Table of density of states near the Fermi level, degree of spin polarisation near the Fermi level and net spin moment per atom for crystals that contain cobalt

Below are density of states near the Fermi level, degree of spin polarisation near the Fermi level and net spin moment per atom for 9 crystals that contain cobalt. They come from calculations with revPBE, carried out in FLEUR. The structures used here come from earlier relaxations with PBE. The mean atomic mass is not a calculated result. It follows directly from the formula.

| crystal | DOS within 0.2 eV of the Fermi level (states/eV per atom) | degree of spin polarisation (%) | net moment per atom (μB) | mean atomic mass (u) |
|---|---|---|---|---|
| InCoNi (P6_3/mmc) | 1.27 | 49.07 | 0.36 | 77.48 |
| Co5Pd3 (P-6m2) | 1.05 | 57.15 | 1.20 | 76.74 |
| Co3NiPdPt (Pmm2) | 1.16 | 72.60 | 1.16 | 89.50 |
| Co3HgC (Pm-3m) | 1.13 | 48.21 | 0.28 | 77.88 |
| Co3Ir (Pmm2) | 1.08 | 21.86 | 1.29 | 92.25 |
| Fe2CoNi2 (I4/mmm) | 0.65 | 53.13 | 1.70 | 57.60 |
| Co4Cu3Ag (I4/mmm) | 0.95 | 69.06 | 0.87 | 66.78 |
| CoNiPd2 (Cmmm) | 1.42 | 77.11 | 0.85 | 82.62 |
| MnFe3Co2 (Cmmm) | 0.74 | 29.53 | 2.15 | 56.72 |

On the whole, the net spin moment per atom falls as the density of states near the Fermi level rises: where the density of states near the Fermi level is higher, the net spin moment per atom is mostly smaller. Co3Ir and Co4Cu3Ag go against this tendency. Co3Ir has the higher density of states near the Fermi level (1.08 states/eV per atom against 0.95 states/eV per atom), yet its net spin moment per atom is larger (1.29 μB against 0.87 μB). CoNiPd2 and Co3HgC form another exception: CoNiPd2 has the higher density of states near the Fermi level (1.42 states/eV per atom against 1.13 states/eV per atom), yet its net spin moment per atom, 0.85 μB, is larger than the 0.28 μB of Co3HgC. MnFe3Co2 has the largest net spin moment per atom here, at 2.15 μB, and Co3HgC the smallest, at 0.28 μB.